Given: the maximum zone-centre phonon frequency without LO shift, minimum optical phonon frequency and formation energy of 8 crystals that contain indium, as calculated with PBEsol in VASP 6.6.1.

| crystal | structure | max. phonon at Γ, no LO shift (cm⁻¹) | min. optical phonon at Γ (cm⁻¹) | formation energy (eV/atom) |
|---|---|---|---|---|
| Sc3InN4 | P-6m2 | 594.76 | 128 | −1.4233 |
| In2Sn | antifluorite | 106.00 | 91 | 0.0586 |
| AlGa2In3As6 | P31m | 331.74 | 45 | −0.2387 |
| Ga2In3P5 | R3m | 363.64 | 41 | −0.2502 |
| InCdAgSiSe4 | I-4 | 227.97 | 15 | −0.1942 |
| NbInS2 | P-6m2 | 436.97 | 13 | −0.9804 |
| RbIn3Se2 | P6/mmm | 146.17 | −51 | −0.3311 |
| LiInO2 | P6_3/mmc | 910.46 | −126 | −1.7023 |

At 0.0586 eV/atom, the formation energy of In2Sn is the highest. At −1.7023 eV/atom, that of LiInO2 is the lowest. Where the formation energy is higher, the maximum zone-centre phonon frequency without LO shift tends to be lower. The tendency does not hold for AlGa2In3As6 against RbIn3Se2. With a formation energy of −0.2387 eV/atom against −0.3311 eV/atom, AlGa2In3As6 still has a maximum zone-centre phonon frequency without LO shift of 331.74 cm⁻¹, which is higher than the 146.17 cm⁻¹ of RbIn3Se2. Where a frequency in the table is negative, it is imaginary, so the structure cannot be stable in this form.